Below you will find 10 crystals of space group Cmmm, each with its shear modulus, maximum zone-centre phonon frequency without LO shift and volume per atom. These numbers were calculated, not measured: the method is PET-OMAD-S, and the program is UPET.

\begin{tabular}{lrrr}
\hline
crystal & shear modulus (GPa) & max. phonon at Γ, no LO shift (cm⁻¹) & volume per atom (Å³) \\
\hline
Zr3Cu2Rh & 25.0 & 198.49 & 16.9 \\
TiMo & 41.5 & 235.42 & 15.4 \\
TiSi & 50.1 & 367.37 & 14.1 \\
TiNbSi2 & 57.6 & 387.89 & 15.0 \\
Al3Pd5 & 67.0 & 355.89 & 14.1 \\
RuWO4 & 75.7 & 755.19 & 10.8 \\
MoSe2O9 & 111.2 & 836.78 & 13.0 \\
Y2ScAlN4 & 115.2 & 675.87 & 12.4 \\
ZrHf2TiN4 & 144.4 & 586.52 & 11.0 \\
Sc7GaN8 & 149.7 & 654.43 & 10.9 \\
\hline
\end{tabular}

Crystals with a larger volume per atom mostly have a lower shear modulus. The trend is not followed by Y2ScAlN4 and RuWO4. The volume per atom of Y2ScAlN4 is larger (12.4 Å³, against 10.8 Å³ for RuWO4), while the shear modulus of Y2ScAlN4, at 115.2 GPa, is higher than the 75.7 GPa of RuWO4.